Point defects in crystals that contain aluminium: maximum shift of a host atom, outward shift of the neighbours and defect formation energy

Below are 10 point defects in crystals that contain aluminium with their maximum shift of a host atom, outward shift of the neighbours and defect formation energy. All values are calculated: SevenNet-l3i5, run in SevenNet 0.13.0.

| crystal | crystal structure | defect | max. shift of a host atom (Å) | mean outward shift of neighbours (Å) | defect formation energy (eV) |
|---|---|---|---|---|---|
| Sc3AlN4 | C2/m | Al-on-Sc antisite (site 1 of 2), cell of 32 atoms | 0.088 | −0.08 | 1.8 |
| Al7Cu | C2/m | Al vacancy (site 4 of 4), cell of 31 atoms | 0.114 | −0.03 | 0.3 |
| EuAl2 | cubic Laves | Al-on-Eu antisite, cell of 24 atoms | 0.110 | −0.03 | 0.4 |
| TiAl2 | Cmmm | Al vacancy (site 1 of 3), cell of 35 atoms | 0.050 | −0.02 | 1.0 |
| Ti2AlN | P6_3/mmc | N-on-Al antisite, cell of 32 atoms | 0.067 | −0.01 | 1.8 |
| AlIn2AsP2 | Imm2 | As vacancy, cell of 29 atoms | 0.241 | 0.02 | 3.2 |
| Al4CoCu2Ir | Cmm2 | Co vacancy, cell of 31 atoms | 0.113 | 0.03 | 1.2 |
| Al2InN3 | Cmc2_1 | N vacancy (3-fold site), cell of 47 atoms | 0.454 | 0.10 | 4.7 |
| Al2Ga3InAs6 | P3m1 | In-on-Al antisite (site 1 of 2), cell of 36 atoms | 0.169 | 0.15 | 0.6 |
| AlIn2P2N | P3m1 | P-on-N antisite, cell of 24 atoms | 0.318 | 0.24 | −0.8 |

The maximum shift of a host atom is largest for the N vacancy in Al2InN3, with 0.454 Å, and smallest for the Al vacancy in TiAl2, with 0.050 Å. Crystals with a larger outward shift of the neighbours mostly have a larger maximum shift of a host atom too. Compare the N-on-Al antisite in Ti2AlN and the Al vacancy in Al7Cu. The outward shift of the neighbours of the N-on-Al antisite in Ti2AlN is larger (−0.01 Å against −0.03 Å), but its maximum shift of a host atom, 0.067 Å, is smaller than that of the Al vacancy in Al7Cu, 0.114 Å. Mean maximum shift of a host atom: 0.295 Å for the 4 crystals that contain indium, 0.090 Å for the rest. All defects here are neutral. Their energies refer to exchange of atoms with the pure elements.